## Crystals that contain tin: minimum direct gap and formation energy

For 17 crystals that contain tin, the minimum direct gap and formation energy were calculated with PBEsol, using GPAW 26.7.0, and the results are collected in the table. The mean atomic mass is given for reference and is obtained from the formula alone.

```
crystal      structure  minimum direct gap (eV)  mean atomic mass (u)  formation energy (eV/atom)
WSnO5             Pmm2                      0.6                  54.6                     −1.7860
MgSnSeS            R3m                      0.6                  63.5                     −0.8502
HfSnPb2O6         I4mm                      2.6                  80.8                     −2.0199
CsYSn2O6         I-42m                      1.0                  55.5                     −2.0250
BaZr2SnO6         Pmm2                      2.9                  53.4                     −2.9413
CaZrSnPbO6       F-43m                      3.3                  55.3                     −2.3559
TiSnO4          P6_3mc                      3.9                  38.4                     −2.1476
Sr2TiSnS6        P-3m1                      0.2                  53.4                     −1.2735
ZrSnPb2O6        Fm-3m                      2.4                  72.0                     −1.9934
Ge2SnCO8          Cmm2                      0.9                  33.7                     −1.1889
ZrSn5N8          F-43m                      0.8                  56.9                     −0.1962
MgSn2O5           Cmcm                      2.1                  42.7                     −1.9774
WSnH2O6            R-3                      2.6                  40.1                     −1.4844
Cs4GeSnBr12       R-3m                      1.0                  93.4                     −1.3713
ZnCd3Sn2O8          Pm                      0.6                  54.9                     −1.4109
ZrHfGeSnO8         I-4                      3.6                  49.1                     −2.6277
Ba3HfSn2O9        Cmmm                      2.4                  64.8                     −2.6809
```

As a rule, where the formation energy is higher, the minimum direct gap is smaller. WSnH2O6 and CsYSn2O6 go against this tendency: WSnH2O6 has the higher formation energy (−1.4844 eV/atom against −2.0250 eV/atom), yet its minimum direct gap is larger, 2.6 eV against 1.0 eV.

The tendency is broken by TiSnO4 and BaZr2SnO6 as well. Here the higher formation energy belongs to TiSnO4, −2.1476 eV/atom as opposed to −2.9413 eV/atom, whereas the minimum direct gap is larger for TiSnO4 (3.9 eV) than for BaZr2SnO6 (2.9 eV). Close agreement in formation energy between HfSnPb2O6 and CsYSn2O6, at −2.0199 eV/atom and −2.0250 eV/atom, is not matched in minimum direct gap, which comes to 2.6 eV and 1.0 eV respectively.

The calculations describe each crystal as given, but they do not tell whether all of them can be made. Some of them exist only on paper.